Calculations with PBE in the unnamed code gave the work function, surface energy, density of states near the Fermi level and mean nearest-neighbour distance of 9 films with (100) faces, which are listed in the table.

\begin{tabular}{lrrrrrr}
\hline
crystal & crystal structure & film & work function (eV) & surface energy (J/m²) & DOS within 0.2 eV of the Fermi level (states/eV per atom) & mean nearest-neighbour distance (Å) \\
\hline
Pt2SiGe(100) & Pmma & 7.5 Å & 4.918 & 0.6 & 0.286 & 2.4730 \\
IrRu2(100) & Immm & 9.5 Å & 4.634 & 3.0 & 1.345 & 2.6079 \\
WMoSi4(100) & C2/m & 8.1 Å & 4.536 & 2.3 & 0.542 & 2.5623 \\
LuRu2Si2(100) & I4/mmm & 8.3 Å & 4.463 & 2.2 & 0.688 & 2.4982 \\
Ta4NbC5(100) & C2/m & 13.7 Å & 4.193 & 3.3 & 0.286 & 2.1405 \\
Hf4CdPt(100) & C2/m & 17.3 Å & 4.158 & 2.5 & 1.016 & 2.8753 \\
WMoC(100) & I-4m2 & 4.3 Å & 4.148 & 2.2 & 0.565 & 2.1155 \\
Li2Mg(100) & Cmcm & 9.8 Å & 3.501 & 0.6 & 0.542 & 2.8591 \\
TiSi(100) & Pnma & 16.3 Å & 2.939 & 2.3 & 0.517 & 2.4729 \\
\hline
\end{tabular}

The table showed no evident trend linking the surface energy to the density of states near the Fermi level.